Calculation of formation energy and band gap for crystals of 5 elements

For 9 crystals of 5 elements, the formation energy and band gap were calculated with LDA using CP2K, and the values are given below. Band gaps calculated with LDA are usually smaller than measured ones.

\begin{tabular}{lrrr}
\hline
crystal & structure & formation energy (eV/atom) & band gap (eV) \\
\hline
GeSnSb4Te5S3 & Pm & -0.155 & 0.000 \\
AlGaInSb2P & C222\_1 & -0.203 & 0.219 \\
AlGa2In2As3P2 & Cm & -0.323 & 0.549 \\
Sn4Pb6Te6Se3S & C2 & -0.366 & 0.000 \\
GaAg2BSeS3 & P1 & -0.442 & 1.371 \\
Zn3Al3SbAs2Se3 & Cm & -0.530 & 0.942 \\
Mg2ZnCd3Se2S4 & P3m1 & -0.879 & 1.347 \\
Y2AlGa3In2N8 & Pm & -0.912 & 1.102 \\
ScAlGaInN4 & Pm & -1.119 & 1.930 \\
\hline
\end{tabular}

The formation energy ranges from -1.119 eV/atom for ScAlGaInN4 to -0.155 eV/atom for GeSnSb4Te5S3. Where the band gap is larger, the formation energy is mostly lower.

This tendency is not followed by GaAg2BSeS3 and Y2AlGa3In2N8. Although GaAg2BSeS3 has the larger band gap (1.371 eV, compared with 1.102 eV for Y2AlGa3In2N8), its formation energy of -0.442 eV/atom is higher than the -0.912 eV/atom of Y2AlGa3In2N8. For the 3 entries that contain antimony, the mean formation energy comes to -0.296 eV/atom. The other entries give a mean of -0.673 eV/atom. For GaAg2BSeS3 and Mg2ZnCd3Se2S4, the band gaps of 1.371 eV and 1.347 eV are close, whereas the formation energies, -0.442 eV/atom and -0.879 eV/atom, are not.